Values of shear modulus, elastic constant C44 and lattice parameter a in crystals with the half-Heusler structure that contain tin

For 6 crystals with the half-Heusler structure that contain tin, the table reports the shear modulus, elastic constant C44 and lattice parameter a as calculated with r2SCAN in VASP. The mean atomic mass does not come from the calculations. It follows from the formula.

```
crystal	shear modulus (GPa)	C44 (GPa)	mean atomic mass (u)	a (Å)
ScAuSn	51.10	62.0	120.2	6.469
InNiSn	44.86	42.1	97.4	6.169
ZrNiSn	80.69	73.3	89.5	6.115
HfNiSn	86.52	81.2	118.6	6.069
TiNiSn	76.28	73.1	75.1	5.908
SnNF	86.69	52.0	50.6	5.200
```

SnNF shows the highest shear modulus in the table, at 86.69 GPa, while InNiSn shows the lowest shear modulus, at 44.86 GPa. Crystals with a higher shear modulus tend to have a smaller lattice parameter a, though not in every case.

ScAuSn runs against this trend. Its shear modulus is higher than that of InNiSn (51.10 GPa against 44.86 GPa), yet its lattice parameter a is larger (6.469 Å against 6.169 Å). In the series TiNiSn 76.28 GPa, ZrNiSn 80.69 GPa, HfNiSn 86.52 GPa, one element moves down its group of the periodic table, and the shear modulus rises at each step.